We report the volume per atom, bulk modulus and Young's modulus of 9 crystals of three elements. Every value results from a calculation with PBE in the unnamed plane-wave code.

```
crystal  structure  volume per atom (Å³)  bulk modulus (GPa)  Young's modulus (GPa)
Nb3CN2        C2/m                 10.99              297.04                 396.77
ZrTa3C4     P2_1/m                 11.60              296.93                 494.37
HfW3O8        C2/m                 11.70              259.08                 308.77
LiCuCl2       P3m1                 20.42               33.89                  27.20
AsPO4         Cmcm                 12.64               78.20                 114.09
LaTaO4        C2/c                 14.10              117.83                 131.93
Ni2SiGe     Pmc2_1                 12.97              148.92                 180.25
SiSn3C4       Amm2                 14.83              139.65                 236.58
Ta6C2N        P312                 13.77              274.54                 364.23
```

Of all entries, Nb3CN2 shows the highest bulk modulus, at 297.04 GPa, while LiCuCl2 shows the lowest bulk modulus, at 33.89 GPa. The bulk modulus and the Young's modulus follow a common trend: where the bulk modulus is higher, the Young's modulus is usually higher too. Compared with ZrTa3C4, Nb3CN2 has a higher bulk modulus (297.04 GPa against 296.93 GPa), yet a lower Young's modulus (396.77 GPa against 494.37 GPa), contrary to the trend. PBE usually gives volumes slightly larger than measured, and so densities slightly too low.